For 8 crystals that contain iron, the formation energy, density and volume per atom were calculated with PBE using VASP 6.6.1. The values are given below. No calculation is needed for the mean atomic mass, which is fixed by the formula of each crystal.

```json
[
  {"crystal": "FeNi6Pt", "structure": "Fm-3m", "formation energy (eV/atom)": -0.07, "density (g/cm³)": 10.69, "volume per atom (Å³)": 11.71, "mean atomic mass (u)": 75},
  {"crystal": "Fe3Ni5Pt2", "structure": "C2/m", "formation energy (eV/atom)": -0.07, "density (g/cm³)": 11.49, "volume per atom (Å³)": 12.30, "mean atomic mass (u)": 85},
  {"crystal": "Fe6TeSe5", "structure": "R32", "formation energy (eV/atom)": -0.15, "density (g/cm³)": 6.72, "volume per atom (Å³)": 17.67, "mean atomic mass (u)": 71},
  {"crystal": "La2Al8Fe", "structure": "P4/mmm", "formation energy (eV/atom)": -0.31, "density (g/cm³)": 4.15, "volume per atom (Å³)": 19.98, "mean atomic mass (u)": 50},
  {"crystal": "Fe6AsP2", "structure": "P-6", "formation energy (eV/atom)": -0.35, "density (g/cm³)": 7.52, "volume per atom (Å³)": 11.58, "mean atomic mass (u)": 52},
  {"crystal": "Al2Fe", "structure": "I4/mmm", "formation energy (eV/atom)": -0.37, "density (g/cm³)": 4.76, "volume per atom (Å³)": 12.78, "mean atomic mass (u)": 37},
  {"crystal": "FeSi", "structure": "CsCl type", "formation energy (eV/atom)": -0.49, "density (g/cm³)": 6.63, "volume per atom (Å³)": 10.51, "mean atomic mass (u)": 42},
  {"crystal": "LaSc2FeO6", "structure": "R32", "formation energy (eV/atom)": -2.81, "density (g/cm³)": 4.93, "volume per atom (Å³)": 12.82, "mean atomic mass (u)": 38}
]
```

On the whole, density increases along with mean atomic mass: where the mean atomic mass is higher, the density is usually higher too. A counterexample is given by La2Al8Fe and LaSc2FeO6. Although La2Al8Fe has the higher mean atomic mass (50 u against 38 u), a lower density is obtained for it (4.15 g/cm³ against 4.93 g/cm³). Although the atoms of La2Al8Fe are heavier than those of LaSc2FeO6, La2Al8Fe has the lower density. The reason is the volume per atom, which is 19.98 Å³ for La2Al8Fe and 12.82 Å³ for LaSc2FeO6, and density is mean atomic mass divided by that volume. In terms of density, Fe3Ni5Pt2 comes out on top with 11.49 g/cm³, and La2Al8Fe at the bottom with 4.15 g/cm³.

Measured volumes are usually slightly smaller than those from PBE, and measured densities correspondingly slightly higher.